## Crystals of space group R3m: density of states near the Fermi level and mean nearest-neighbour distance

I calculated the density of states near the Fermi level and mean nearest-neighbour distance of 18 crystals of space group R3m with PBE, using VASP 6.6.1, and the table lists the results. The mean atomic mass in the table is not a result of the calculations. It follows directly from the formula.

| crystal | mean atomic mass (u) | DOS within 0.2 eV of the Fermi level (states/eV per atom) | mean nearest-neighbour distance (Å) |
|---|---|---|---|
| BeGeAs2 | 58 | 0.06 | 2.32 |
| Ge3C | 57 | 0.15 | 2.14 |
| PdPtTe2 | 139 | 0.49 | 2.63 |
| Al3Ga2As3N2 | 47 | 0.07 | 2.18 |
| LuYBiP | 126 | 0.27 | 2.89 |
| Mo3N2 | 63 | 0.54 | 2.16 |
| AlCu3Pt | 83 | 0.38 | 2.59 |
| Hf2Ti2NbC5 | 61 | 0.23 | 2.23 |
| TiCoSi2Ge2 | 51 | 0.38 | 2.40 |
| TaNbMnMo3 | 103 | 1.09 | 2.73 |
| Mn2NiAuAs2 | 86 | 0.25 | 2.48 |
| CdSnTeSe | 109 | 0.15 | 2.99 |
| Hf3Ti2CN4 | 70 | 0.34 | 2.21 |
| Hg2AsCl | 128 | 0.16 | 2.67 |
| Li3Ag3Sn2 | 73 | 0.26 | 2.85 |
| Si3Sn2 | 64 | 0.13 | 2.54 |
| Ta4B3 | 108 | 0.50 | 2.25 |
| Ge2Sn5C3 | 77 | 0.21 | 2.38 |

The largest mean nearest-neighbour distance in the table belongs to CdSnTeSe (2.99 Å), the smallest to Ge3C (2.14 Å). Where one crystal has a higher mean atomic mass than another, its mean nearest-neighbour distance is usually larger too. The tendency does not hold for Hf3Ti2CN4 and TiCoSi2Ge2: with 70 u the mean atomic mass of Hf3Ti2CN4 is higher than the 51 u of TiCoSi2Ge2, while the mean nearest-neighbour distance of Hf3Ti2CN4, 2.21 Å, is smaller than that of TiCoSi2Ge2, 2.40 Å. I also find the tendency broken by Ta4B3 and Li3Ag3Sn2. The mean atomic mass of Ta4B3 is higher, 108 u compared with 73 u for Li3Ag3Sn2, but its mean nearest-neighbour distance is smaller, at 2.25 Å against 2.85 Å. The mean atomic mass hardly differs between CdSnTeSe (109 u) and Ta4B3 (108 u), yet the mean nearest-neighbour distance does: 2.99 Å against 2.25 Å.